Here are 13 point defects in crystals that contain indium, and for each one we've got the density of states near the Fermi level and outward shift of the neighbours, computed with PBEsol using VASP.

\begin{tabular}{lrrrr}
\hline
crystal & crystal structure & defect & DOS within 0.4 eV of the Fermi level (states/eV per atom) & mean outward shift of neighbours (Å) \\
\hline
AlIn2Sb2N & P3m1 & In vacancy (3-fold site), cell of 23 atoms & 0.307 & 0.377 \\
InAgSe2 & P4/nmm & Ag vacancy, cell of 31 atoms & 0.329 & 0.123 \\
In3Sb2As & P3m1 & Sb-on-In antisite (next to 4 Sb), cell of 24 atoms & 0.161 & 0.121 \\
ScTaInC & P6\_3mc & Sc vacancy, +0.8\% biaxial strain in the (0001) plane, cell of 31 atoms & 0.430 & 0.088 \\
In2Cu & antifluorite & In vacancy, cell of 23 atoms & 0.370 & 0.044 \\
Mg4InSb & R-3m & Mg-on-In antisite, cell of 24 atoms & 0.277 & 0.018 \\
GaInAsN & P3m1 & Ga-on-As antisite, cell of 36 atoms & 0.109 & 0.007 \\
LiIn & CsCl type & Li-on-In antisite, cell of 32 atoms & 0.312 & -0.001 \\
GaIn3Sb4 & R3m & In-on-Sb antisite (site 4 of 4), cell of 32 atoms & 0.174 & -0.022 \\
Nb12Al3In & Pmmm & Nb vacancy (site 4 of 5), cell of 31 atoms & 1.127 & -0.024 \\
CaIn & I4/mmm & In-on-Ca antisite (12-fold site), cell of 32 atoms & 0.481 & -0.058 \\
In4AsP3 & R-3m & P-on-In antisite (next to 6 P), cell of 32 atoms & 0.406 & -0.117 \\
GaIn2SbAs2 & P3m1 & As-on-Sb antisite, cell of 24 atoms & 0.070 & -0.122 \\
\hline
\end{tabular}

As far as this table goes, density of states near the Fermi level and outward shift of the neighbours look unrelated. Of the crystals listed, 3 contain gallium. Their density of states near the Fermi level averages 0.118 states/eV per atom, against 0.420 states/eV per atom for the remaining ones.